Listed here are the change in volume per atom and distance to the site's neighbours of 10 point defects in crystals that contain palladium. All values were obtained from MACE-MPA-0 calculations run in MACE.

```
crystal     crystal structure                                           defect  change in volume (%)  mean distance to neighbours (Å)
PdPtS2                   Pmm2                       Bi-doped, cell of 32 atoms                  3.21                             2.73
Co5PdPt4               P4/mmm                                           25% Au                  1.55                             2.74
NiPd                     C2/m                                         5.56% Ag                  1.47                             2.73
Na2PdC2                 P-3m1  25% B, −1.2% biaxial strain in the (0001) plane                  1.34                             1.40
MnInPd2Rh2                 Pm                                           25% Au                  1.33                             2.82
Pd2SiGe                Pmc2_1                       Al-doped, cell of 32 atoms                  0.34                             2.66
PdTe                NiAs type                       Bi-doped, cell of 32 atoms                  0.09                             2.90
HfPd2                  I4/mmm                       Pt-doped, cell of 27 atoms                  0.00                             2.86
TiPd3                P6_3/mmc                       Co-doped, cell of 48 atoms                 -0.54                             2.73
Co4PdPt3                 Cmmm                                         16.7% Ni                 -1.94                             2.60
```

No consistent tendency linking distance to the site's neighbours to change in volume per atom can be made out from these data. The largest change in volume per atom in the table is found for Bi-doped PdPtS2 (3.21 %), and the smallest change in volume per atom for Co4PdPt3 with 16.7% Ni (-1.94 %). Similar distance to the site's neighbours does not mean similar change in volume per atom here: Co5PdPt4 with 25% Au and Co-doped TiPd3 are at 2.74 Å and 2.73 Å in distance to the site's neighbours, but at 1.55 % and -0.54 % in change in volume per atom.